Density of states near the Fermi level and distance to the site's neighbours of point defects in crystals that contain tungsten

The table lists the density of states near the Fermi level and distance to the site's neighbours of 15 point defects in crystals that contain tungsten. The values were calculated with PBE+D3(BJ) in VASP.

| crystal | crystal structure | defect | DOS within 0.4 eV of the Fermi level (states/eV per atom) | mean distance to neighbours (Å) |
|---|---|---|---|---|
| VWS4 | P-6m2 | Br-doped, cell of 24 atoms | 0.312 | 2.538 |
| NbWS4 | P-6m2 | 25% P | 0.169 | 2.293 |
| ReWMo2S8 | Imm2 | 12.5% N | 0.098 | 2.048 |
| TaW2MoSe8 | P3m1 | 12.5% Bi | 0.315 | 2.764 |
| NbWMo2Se8 | P3m1 | 25% Al | 0.284 | 2.507 |
| HfWTe2S2 | P-6m2 | Cl-doped, cell of 24 atoms | 0.381 | 3.308 |
| TaWSe2S2 | P-6m2 | In-doped, cell of 24 atoms | 0.275 | 2.593 |
| TaWS4 | P-3m1 | Sc-doped, cell of 36 atoms | 0.289 | 2.516 |
| NbWSeS3 | P3m1 | 16.7% Br | 0.524 | 2.664 |
| NbWMo2S8 | P3m1 | Sc-doped, cell of 36 atoms | 0.320 | 2.522 |
| NbWSe2S2 | P-6m2 | 12.5% As | 0.427 | 2.654 |
| Ta2W2TeSe7 | P3m1 | Br-doped, cell of 36 atoms | 0.433 | 2.631 |
| NbWTeS3 | P3m1 | Ga-doped, cell of 24 atoms | 0.272 | 2.287 |
| ZrPdWS6 | Cm | Se-doped, cell of 27 atoms | 0.205 | 2.625 |
| W2SnS6 | P3m1 | Se-doped, cell of 36 atoms | 0.091 | 2.562 |

Of the crystals in the table, Cl-doped HfWTe2S2 has the largest distance to the site's neighbours, at 3.308 Å. ReWMo2S8 with 12.5% N has the smallest, at 2.048 Å. Crystals with a higher density of states near the Fermi level mostly have a larger distance to the site's neighbours as well. The tendency does not hold for NbWMo2Se8 with 25% Al and Se-doped W2SnS6. The density of states near the Fermi level of NbWMo2Se8 with 25% Al is higher: 0.284 states/eV per atom against 0.091 states/eV per atom. But its distance to the site's neighbours is smaller: 2.507 Å against 2.562 Å.